Densities of states near the Fermi level of crystals that contain indium from calculation

Using VASP 6.6.1 with r2SCAN, we calculated the densities of states near the Fermi level of 9 crystals that contain indium, and the results are collected in the table. Structures used here were relaxed beforehand with PBEsol. Mean atomic mass is not a calculated result but follows from the chemical formula.

| crystal | mean atomic mass (u) | DOS within 0.2 eV of the Fermi level (states/eV per atom) |
|---|---|---|
| InAu2Bi (P-6m2) | 179.4 | 0.325 |
| In2AuSb2 (P2/c) | 134.0 | 0.328 |
| InNi2Sb (Pmn2_1) | 88.5 | 0.357 |
| In4Au (I4_1/a) | 131.2 | 0.384 |
| In2Bi (P-6m2) | 146.2 | 0.433 |
| Ti4In2CO (P-3m1) | 56.1 | 0.528 |
| InNi2Bi (Pmn2_1) | 110.3 | 0.543 |
| Ti3InC (Pm-3m) | 54.1 | 0.611 |
| BaIn2SnO6 (P4/mmm) | 58.2 | 0.807 |

At 0.807 states/eV per atom, the density of states near the Fermi level of BaIn2SnO6 is the highest listed. InAu2Bi sits at the other end with 0.325 states/eV per atom. Crystals with a higher mean atomic mass mostly have a lower density of states near the Fermi level, though there are exceptions. Consider In2Bi and InNi2Sb. Although the mean atomic mass of In2Bi is higher (146.2 u against 88.5 u), its density of states near the Fermi level is higher: 0.433 states/eV per atom against 0.357 states/eV per atom. Splitting the table, the 3 crystals that contain gold average 0.346 states/eV per atom in density of states near the Fermi level, while the others average 0.546 states/eV per atom.